Calculated change in volume per atom and distance to the site's neighbours for point defects in crystals that contain tellurium

The change in volume per atom and distance to the site's neighbours given below for 11 point defects in crystals that contain tellurium come from calculations with PET-MAD-S 1.6+D3(BJ) in UPET 0.3.1.

| crystal | crystal structure | defect | change in volume (%) | mean distance to neighbours (Å) |
|---|---|---|---|---|
| Sb2Te3 | R-3m | 12.5% Mg | -1.92 | 2.9859 |
| InTe | R3m | P-doped, cell of 28 atoms | -2.15 | 2.5354 |
| Mo4Te3Se2S3 | Cm | Bi-doped, cell of 24 atoms | 0.00 | 2.8604 |
| W4Te3Se5 | P3m1 | 16.7% I | -0.10 | 2.7851 |
| Bi2Te2S | R-3m | Se-doped, cell of 35 atoms | -0.57 | 2.8499 |
| As2Te3 | C2/m | Ge-doped, cell of 30 atoms | -0.16 | 2.9013 |
| ZnCdHgTe3 | P1 | Sb-doped, cell of 36 atoms | -0.16 | 2.6431 |
| LiGaTe2 | R3m | 14.3% Hg | 2.14 | 2.8308 |
| Te | P3_221 | 3.7% Sb | -1.14 | 2.9278 |
| BiSbTe3 | R3m | 14.3% Pb | 0.00 | 3.2062 |
| MgHgTe2 | I-42d | 25% Ag | -1.04 | 2.7429 |

Of all the crystals listed, BiSbTe3 with 14.3% Pb has the largest distance to the site's neighbours (3.2062 Å) and P-doped InTe the smallest (2.5354 Å). Sorting the crystals by change in volume per atom gives no clear ordering of the distance to the site's neighbours.